# Worked example: lattice parameter b, lattice parameter a, density and formation energy of crystals of space group Fmmm that contain aluminium

This table gives calculated values of lattice parameter b, lattice parameter a, density and formation energy for 11 crystals of space group Fmmm that contain aluminium. The calculations were done with PBE in GPAW 26.7.0.

| crystal | b (Å) | a (Å) | density (g/cm³) | formation energy (eV/atom) |
|---|---|---|---|---|
| NaAlAsI | 11.11 | 6.92 | 3.704 | -0.50 |
| Al2TeSe | 11.34 | 6.40 | 4.134 | -0.29 |
| Al5GaIn2 | 8.03 | 6.02 | 4.583 | 0.12 |
| AlCuPt | 7.83 | 5.46 | 9.814 | -0.28 |
| Ta2NbAl9 | 8.59 | 5.46 | 6.038 | -0.36 |
| TiTa2Al9 | 8.60 | 5.45 | 5.653 | -0.35 |
| Ta2Al9W | 8.48 | 5.44 | 6.943 | -0.25 |
| Ta2VAl9 | 8.50 | 5.43 | 5.804 | -0.30 |
| AlCuSn | 9.06 | 5.29 | 6.358 | 0.04 |
| AlGaCu | 8.63 | 4.95 | 5.763 | -0.11 |
| AlCuIr | 7.31 | 4.90 | 11.020 | -0.07 |

There is a tendency here: the larger the lattice parameter b, the lower the density. It does not hold for every pair. Compare AlCuSn with Al5GaIn2. Although AlCuSn has the larger lattice parameter b of the two (9.06 Å and 8.03 Å), its density of 6.358 g/cm³ is higher than the 4.583 g/cm³ of Al5GaIn2. The lattice parameter b ranges from 7.31 Å for AlCuIr up to 11.34 Å for Al2TeSe.